The following table collects calculated values of the substitution energy, gap between filled and empty levels and change in volume per atom for 14 point defects in crystals that contain lithium. Each value was obtained with r2SCAN, as implemented in the unnamed code.

```
crystal	crystal structure	defect	substitution energy (eV)	gap between filled and empty levels (eV)	change in volume (%)
Cs2LiYCl6	Fm-3m	Rb-doped, cell of 40 atoms	0.219	5.46	-0.51
Li4Co3OF8	Cm	Fe-doped, cell of 48 atoms	-0.273	0.46	0.18
LiNbO2	P6_3/mmc	N-doped, cell of 32 atoms	3.245	0.00	0.75
Li2PNO2	Cmc2_1	Sn-doped, cell of 36 atoms	6.509	0.38	6.07
Li6BrClO2	P4/mmm	Mn-doped, cell of 30 atoms	2.854	0.99	3.75
NaLiAg2Cl4	Pmm2	Cd-doped, cell of 32 atoms	3.180	0.00	2.75
LiNb3O8	Cmcm	Zn-doped, cell of 48 atoms	2.448	0.00	0.14
NaLiNb2O6	R3	F-doped, cell of 40 atoms	0.050	0.00	0.47
Li2Se	antifluorite	Cl-doped, cell of 48 atoms	1.587	0.00	-0.01
LiLa2FeO6	R-3	Ir-doped, cell of 40 atoms	2.163	0.00	2.07
Li3AsO4	Pmn2_1	Cl-doped, cell of 32 atoms	3.528	1.04	5.93
Li3Bi	Fm-3m	Cd-doped, cell of 32 atoms	1.678	0.00	2.91
LiAuTe	Fddd	Mg-doped, cell of 24 atoms	-0.797	0.00	-3.05
Li2NbBiO6	R3	Pb-doped, cell of 70 atoms	1.381	0.00	2.47
```

Where the substitution energy is higher, the change in volume per atom is mostly larger too. The tendency does not hold for N-doped LiNbO2 and Cd-doped Li3Bi: N-doped LiNbO2 has the higher substitution energy, 3.245 eV against 1.678 eV, but a smaller change in volume per atom, 0.75 % against 2.91 %. The substitution energy ranges from -0.797 eV for Mg-doped LiAuTe to 6.509 eV for Sn-doped Li2PNO2. Only neutral defects are considered. The energies assume that atoms are exchanged with the pure elements.